### Calculated minimum direct gap, density and mean nearest-neighbour distance for crystals of space group F-43m

The table below lists the minimum direct gap, density and mean nearest-neighbour distance of 14 crystals of space group F-43m, all calculated with r2SCAN in VASP.

```
crystal     minimum direct gap (eV)  density (g/cm³)  mean nearest-neighbour distance (Å)
MgIn4CdTe8                     0.54              5.8                                 2.88
CsRbPtI6                       0.70              5.2                                 3.00
SiPbO4                         1.29              3.4                                 1.68
KAgSnF6                        2.17              3.8                                 2.15
HgSO4                          2.46              3.3                                 1.59
MgHfTiPbO6                     2.50              7.3                                 2.12
ZnGa4CdO8                      2.64              6.3                                 2.00
CsKAgSbCl6                     2.67              3.4                                 2.87
KSrZrNbO6                      2.82              5.0                                 2.18
BaSrZrTiO6                     2.86              5.7                                 2.17
CsKScAgCl6                     3.58              3.2                                 2.75
BaSrZrHfO6                     3.99              6.8                                 2.24
SrCaZrHfO6                     4.06              5.9                                 2.22
TlClO4                         5.31              4.7                                 1.74
```

The density does not follow the mean nearest-neighbour distance in any obvious way in this set. Averaged over the 3 crystals that contain hafnium, the density is 6.7 g/cm³. For the remaining crystals the mean is 4.5 g/cm³.

The mean nearest-neighbour distance is almost identical for KAgSnF6 and MgHfTiPbO6, at 2.15 Å and 2.12 Å. Their density is not: 3.8 g/cm³ for KAgSnF6 and 7.3 g/cm³ for MgHfTiPbO6. Of the crystals in the table, MgHfTiPbO6 has the highest density (7.3 g/cm³) and CsKScAgCl6 the lowest density (3.2 g/cm³).